## Table of band gaps for crystals that contain silver

Below are 7 crystals that contain silver with their band gaps. The values come from calculations with HISS+SOC, run in the unnamed code. The geometries used here were relaxed with another method, HSE06. The mean atomic mass is not a calculated result. It follows from the formula.

| crystal | structure | band gap (eV) | mean atomic mass (u) |
|---|---|---|---|
| MgAg2GeSe2S2 | Fmm2 | 1.842 | 67 |
| Ag2SnSeS2 | Cmc2_1 | 1.572 | 80 |
| CdAg2GeSe2S2 | Fmm2 | 1.538 | 78 |
| ZnAg2GeSe2S2 | Fmm2 | 1.466 | 72 |
| Ag2HgGeSe2S2 | Fmm2 | 1.193 | 89 |
| CdAg2SnTe3S | P1 | 1.116 | 108 |
| SrAgBiSe3 | P2_1/m | 1.068 | 107 |

The largest value of the band gap is 1.842 eV, for MgAg2GeSe2S2. The smallest is 1.068 eV, for SrAgBiSe3. Crystals with a larger band gap mostly have a lower mean atomic mass.

Ag2SnSeS2 is an exception. Its band gap is larger than that of ZnAg2GeSe2S2 (1.572 eV against 1.466 eV). But its mean atomic mass is higher: 80 u against 72 u. Among the crystals, 4 contain germanium. On average, their band gap is 1.510 eV. The remaining crystals average 1.252 eV.